## Computed work function and density of states near the Fermi level of films with (100) faces

Below are 11 films with (100) faces. Their work function and density of states near the Fermi level come from calculations with PBE, run in GPAW.

\begin{tabular}{lrrrr}
\hline
crystal & crystal structure & film & work function (eV) & DOS within 0.2 eV of the Fermi level (states/eV per atom) \\
\hline
CuSeS(100) & Pca2\_1 & 12.0 Å & 5.111 & 0.568 \\
OsB2(100) & Pmmn & 4.3 Å & 5.035 & 0.430 \\
AlCoCu(100) & I4mm & 5.7 Å & 4.467 & 1.036 \\
VWC(100) & Pmn2\_1 & 7.4 Å & 4.242 & 0.779 \\
TiAl4Mo(100) & P2/m & 12.2 Å & 4.137 & 0.547 \\
GaBi(100) & P4/nmm & 9.3 Å & 4.040 & 0.420 \\
LaAl3Au(100) & I4mm & 8.8 Å & 4.007 & 0.646 \\
SrPd2As2(100) & I4/mmm & 8.9 Å & 3.941 & 0.423 \\
TiVGe2(100) & Immm & 3.6 Å & 3.677 & 1.363 \\
Li3Mg2(100) & C2/m & 7.2 Å & 3.447 & 0.547 \\
SrZnPdSi2(100) & I-4m2 & 4.3 Å & 3.112 & 0.455 \\
\hline
\end{tabular}

For the density of states near the Fermi level, the two ends of the range are TiVGe2(100) and GaBi(100). TiVGe2(100) sits at the top with 1.363 states/eV per atom, and GaBi(100) sits at the bottom with 0.420 states/eV per atom. We find no clear trend connecting work function and density of states near the Fermi level for these crystals.